### Density and formation energy of crystals that contain carbon

The following table contains calculated density and formation energy for 8 crystals that contain carbon. All calculations used rev-vdW-DF2 and were run in CP2K.

| crystal | density (g/cm³) | formation energy (eV/atom) |
|---|---|---|
| HfTa3C2 (C2/m) | 14.5 | -0.712 |
| Hf4Ta3C7 (C2/m) | 13.5 | -1.032 |
| ZrTa3C2 (C2/m) | 12.7 | -0.653 |
| TiTa3C2 (C2/m) | 12.6 | -0.705 |
| Ta2V2WC5 (R-3m) | 11.6 | -0.485 |
| YRe2SiC (Cmcm) | 10.7 | -0.460 |
| GeSn2C (P-4m2) | 5.8 | 0.676 |
| Si3GeSnC (Cm) | 4.1 | 0.403 |

The density ranges from 4.1 g/cm³ for Si3GeSnC to 14.5 g/cm³ for HfTa3C2. In most cases, a crystal whose density is higher has a formation energy that is lower. A comparison of HfTa3C2 and Hf4Ta3C7 runs against this tendency. HfTa3C2 has the higher density of the two (14.5 g/cm³ against 13.5 g/cm³), while its formation energy (-0.712 eV/atom) is higher than that of Hf4Ta3C7 (-1.032 eV/atom). Replacing one element by the one below it in the same group raises the density at every step: TiTa3C2 12.6 g/cm³, ZrTa3C2 12.7 g/cm³, HfTa3C2 14.5 g/cm³. A mean density of 13.0 g/cm³ is found for the 5 crystals that contain tantalum, and a mean of 6.9 g/cm³ for all others.